## Calculated maximum zone-centre phonon frequency without LO shift, band gap and volume per atom of crystals that contain cadmium

We calculated the maximum zone-centre phonon frequency without LO shift, band gap and volume per atom of 15 crystals that contain cadmium with vdW-DF-C09, using SIESTA 5.4.2. The values are collected below.

```
crystal,structure,"max. phonon at Γ, no LO shift (cm⁻¹)",band gap (eV),volume per atom (Å³)
CdSb2,Pna2_1,196.6,0.657,35.1
MgCdTe2,P3m1,255.4,1.386,34.3
ZnCdTe2,R3m,177.6,0.716,32.0
CdHgTeS,P3m1,265.6,0.000,29.9
RbCdCl3,cubic perovskite,260.4,1.764,27.9
KCdCl3,cubic perovskite,270.6,1.787,27.6
MgCdSe2,P3m1,285.1,1.425,27.6
TlCdCl3,cubic perovskite,278.9,1.841,27.4
ZnCdSe2,R3m,214.2,0.712,26.0
MgCdS2,P3m1,338.7,1.998,24.1
Cd2Si,antifluorite,212.7,0.000,21.8
InCd2Ag,F-43m,129.8,0.000,20.4
MgCdAg2,Heusler,232.5,0.000,18.0
CdAu3,Cu3Au type,167.0,0.000,17.8
CdMoSiO6,P312,784.9,1.720,11.2
```

Sorting by band gap roughly sorts by maximum zone-centre phonon frequency without LO shift too: a larger band gap mostly goes with a higher maximum zone-centre phonon frequency without LO shift. Compare ZnCdTe2 and CdHgTeS: the band gap of ZnCdTe2 is larger (0.716 eV against 0.000 eV), while its maximum zone-centre phonon frequency without LO shift of 177.6 cm⁻¹ is lower than the 265.6 cm⁻¹ of CdHgTeS. CdSb2 and MgCdAg2 also go against the trend: CdSb2 has the larger band gap (0.657 eV against 0.000 eV), yet its maximum zone-centre phonon frequency without LO shift is lower than that of MgCdAg2 (196.6 cm⁻¹ against 232.5 cm⁻¹). The band gap decreases step by step down the group: MgCdS2 1.998 eV, MgCdSe2 1.425 eV, MgCdTe2 1.386 eV.